**Computed mean nearest-neighbour distance, band gap and Fermi velocity for crystals of space group R-3m**

The following 18 crystals of space group R-3m are shown with mean nearest-neighbour distance, band gap and Fermi velocity. The calculations used r2SCAN and were run in VASP.

```
crystal  mean nearest-neighbour distance (Å)  band gap (eV)  mean Fermi velocity (×10⁵ m/s)
InCu                                  2.7670            0.0                            12.5
NaPb                                  3.3561            0.0                             8.0
HfTaC2                                2.2582            0.0                             7.9
TaGaO2                                2.1483            0.0                             6.9
IrMo                                  2.7469            0.0                             6.6
GaCuTe2                               2.7980            0.0                             6.6
TiMo3                                 2.7109            0.0                             5.6
NiPt                                  2.6297            0.0                             5.4
TaPd                                  2.8498            0.0                             4.9
HfAlC2                                2.2250            0.0                             4.7
W2GeC                                 2.2786            0.0                             4.6
ZnPdO2                                1.9542            0.0                             3.8
FeNi                                  2.5095            0.0                             3.7
Ba2N                                  2.7529            0.0                             3.2
TiVSi2                                2.4674            0.0                             3.0
MgTi                                  2.9163            0.0                             2.7
TiVGe2                                2.5231            0.0                             2.6
Y                                     3.5599            0.0                             2.5
```

No clear link between mean nearest-neighbour distance and Fermi velocity appears in these data. The mean nearest-neighbour distance is largest for Y (3.5599 Å) and smallest for ZnPdO2 (1.9542 Å). InCu and GaCuTe2 have nearly the same mean nearest-neighbour distance, 2.7670 Å and 2.7980 Å. Their Fermi velocity differs clearly, 12.5 ×10⁵ m/s against 6.6 ×10⁵ m/s.